**Computed change in volume per atom, maximum gap near the Fermi level and distance to the site's neighbours across point defects in crystals that contain oxygen**

Here you will find 14 point defects in crystals that contain oxygen together with their change in volume per atom, maximum gap near the Fermi level and distance to the site's neighbours. Every value comes from a PBE calculation run in VASP 6.6.1.

```
crystal    crystal structure                                                             defect  change in volume (%)  max. gap near the Fermi level (eV)  mean distance to neighbours (Å)
CeO2                fluorite                                                              25% N                 1.799                               1.159                             2.38
Mg2CdO3                 Immm                                                            6.67% F                 2.166                               1.383                             2.37
MgZnO2                  R-3m                                          F-doped, cell of 28 atoms                 3.116                               2.039                             2.29
ScAlIn2O6                 R3                                         Cd-doped, cell of 40 atoms                 3.734                               2.036                             2.24
Zn5CdO6                 P3m1                                         Li-doped, cell of 36 atoms                −0.845                               0.403                             2.03
CaSnB2O6                 R-3                                         Ga-doped, cell of 40 atoms                −1.113                               3.664                             2.03
HfTiO4                  Pmma                                         Nb-doped, cell of 24 atoms                 1.587                               2.239                             2.01
YTaO4                   P2/c                                                            6.25% N                 0.461                               2.642                             2.00
GaIn3O6                   R3                                         Al-doped, cell of 40 atoms                −0.872                               1.237                             1.98
WO3                   P6/mmm                                                           11.1% Ta                 1.027                               0.699                             1.98
ZrHf3O8                P-4m2                                         Ge-doped, cell of 24 atoms                −2.888                               3.640                             1.96
K2BiSbO6                  R3                                         Ge-doped, cell of 40 atoms                −1.192                               1.323                             1.95
Na2CuAgO4                P-1                                          N-doped, cell of 24 atoms                 0.548                               0.599                             1.92
HfO2                P4_2/nmc  Si-doped, −3% biaxial strain in the (001) plane, cell of 24 atoms                −1.766                               3.999                             1.70
```

If you sort by change in volume per atom, Cd-doped ScAlIn2O6 comes out on top with 3.734 %, while Ge-doped ZrHf3O8 sits at the bottom with −2.888 %. Looking at change in volume per atom and distance to the site's neighbours side by side, most crystals with a larger change in volume per atom also show a larger distance to the site's neighbours.

One exception is WO3 with 11.1% Ta. Its change in volume per atom is larger than that of Ga-doped CaSnB2O6 (1.027 % against −1.113 %), yet its distance to the site's neighbours is smaller (1.98 Å against 2.03 Å). Grouping the rows helps here: the crystals that contain hafnium, 3 in all, have a mean change in volume per atom of −1.022 %, and the others have a mean of 0.803 %.